### Crystals of two elements and their effective hole mass, effective electron mass and band gap

I ran 6 crystals of two elements through CP2K at the PBE+D3 level. The table gives their effective hole mass, effective electron mass and band gap. Before these runs, the structures were relaxed with a different method, PBE+D3(BJ).

| crystal | hole mass (mₑ) | electron mass (mₑ) | band gap (eV) |
|---|---|---|---|
| MgO (rock salt) | 0.861 | 0.3 | 4.8 |
| SiS2 (P2_1/c) | 1.379 | 0.6 | 2.9 |
| SnS2 (CdI2 type) | 0.684 | 0.4 | 1.1 |
| HgO (Pnma) | 1.260 | 1.1 | 1.1 |
| GaSe (P-6m2) | 0.195 | 0.1 | 0.7 |
| GeP (C2/m) | 0.167 | 0.3 | 0.3 |

- Effective hole mass and effective electron mass tend to go together. Where the effective hole mass is larger, the effective electron mass is usually larger too.
- SnS2 and MgO are a counterexample. With 0.861 mₑ against 0.684 mₑ, MgO has the larger effective hole mass. But its effective electron mass is smaller: 0.3 mₑ, against 0.4 mₑ for SnS2.
- HgO has the largest effective electron mass, at 1.1 mₑ. GaSe has the smallest, at 0.1 mₑ.